## A table of minimum direct gap and electron affinity for films that contain oxygen

The table below lists the minimum direct gap and electron affinity of 16 films that contain oxygen, and every value in it was calculated with HSE06@PBE in GPAW. It is important to know that the atomic positions and cell shapes came from an earlier relaxation with PBEsol.

| crystal | crystal structure | film | minimum direct gap (eV) | electron affinity (eV) |
|---|---|---|---|---|
| Li2O(111) | antifluorite | 10.6 Å | 4.32 | 0.886 |
| SrCa3O4(010) | C2/m | 3.4 Å | 3.58 | 1.257 |
| Na2O(111) | antifluorite | 9.6 Å | 2.99 | 1.349 |
| HfO2(010) | P2_1/c | 10.4 Å | 3.29 | 1.548 |
| ZrO2(110) | I4_1/amd | 8.5 Å | 5.62 | 1.949 |
| Y3GaO6(0001) | – | 10 Å, Ga at the surface | 5.59 | 2.115 |
| LiAlO2(001) | P4_12_12 | 6.3 Å | 5.52 | 2.156 |
| Na2LiN3O6(010) | Imm2 | 15.4 Å | 4.29 | 2.194 |
| YTaO4(010) | P2_1/c | 4.9 Å | 6.08 | 2.757 |
| MgZnO2(110) | P4/mmm | 10.6 Å | 4.30 | 2.859 |
| Si2N2O(010) | – | 8 Å, N at the surface | 4.60 | 2.993 |
| MgTa2O6(100) | P4_2/mnm | 4.7 Å | 5.40 | 3.979 |
| Ga2SiGeO7(010) | Cm | 4.1 Å | 3.47 | 4.222 |
| Ga2O3(100) | – | 12 Å, Ga at the surface | 3.97 | 4.420 |
| SnSiO4(010) | Cmmm | 9.7 Å | 3.13 | 5.258 |
| SnO2(110) | rutile | 6.8 Å | 2.67 | 6.470 |

The electron affinity and the minimum direct gap do not seem to follow each other in any clear way for the crystals listed. It can also help to split the table into groups. The 3 crystals that contain silicon have a mean electron affinity of 4.158 eV, while the rest have a mean of 2.611 eV.